For 18 crystals of four elements, I calculated the degree of spin polarisation near the Fermi level and maximum atomic spin moment with r2SCAN in the unnamed plane-wave code, and the results are in the table below. Relaxation of the structures was done earlier, with PBE. Keep in mind that the mean atomic mass comes from the formula, not from the calculations.

```
crystal     structure  degree of spin polarisation (%)  mean atomic mass (u)  max. spin moment of an atom (μB)
GdPdRuSi2       I-4m2                              0.2                 84.18                             7.095
FeRuBi2O6          R3                             74.5                 67.09                             3.745
Mn3Ni3BiP2        P-6                              3.0                 67.98                             3.508
Mn2Co4HgGe       R-3m                             20.6                 77.35                             3.296
Mn3Ni3GeP2        P-6                              2.9                 52.83                             3.277
ErTlTeSe          R3m                             67.1                144.55                             2.922
ZrNbCrN3         I4mm                              0.4                 46.36                             2.538
ZrVCr4C4         C2/m                             47.6                 39.82                             1.478
Ba2VSbO6       P4/mmm                             81.5                 54.34                             1.261
Sr2RuSnO6      P4/mmm                             90.2                 49.10                             1.158
BaSrRu2O6       I-42m                             76.2                 52.31                             1.154
Sr2HfRuO6        C2/m                            100.0                 55.08                             1.144
SrCaVO4          I4mm                             95.8                 34.66                             0.788
Co3RuSi3Ge         R3                             38.7                 54.34                             0.620
SrZrTi2O6         R32                             92.4                 37.06                             0.585
SrHfTi2O6         R32                             83.0                 45.78                             0.584
La2AlRuO6        I4/m                             99.8                 50.19                             0.584
ZrTi2PbO6      P4/mmm                             69.3                 49.02                             0.455
```

The largest maximum atomic spin moment belongs to GdPdRuSi2 (7.095 μB), while ZrTi2PbO6 has the smallest (0.455 μB). Where the degree of spin polarisation near the Fermi level is higher, the maximum atomic spin moment tends to be smaller.

Sr2HfRuO6 doesn't follow this. Its degree of spin polarisation near the Fermi level is higher than that of ZrTi2PbO6 (100.0 % against 69.3 %), yet its maximum atomic spin moment, 1.144 μB, is larger than the 0.455 μB of ZrTi2PbO6. Taking the 10 crystals that contain oxygen, the mean maximum atomic spin moment is 1.146 μB, against 3.092 μB for the rest.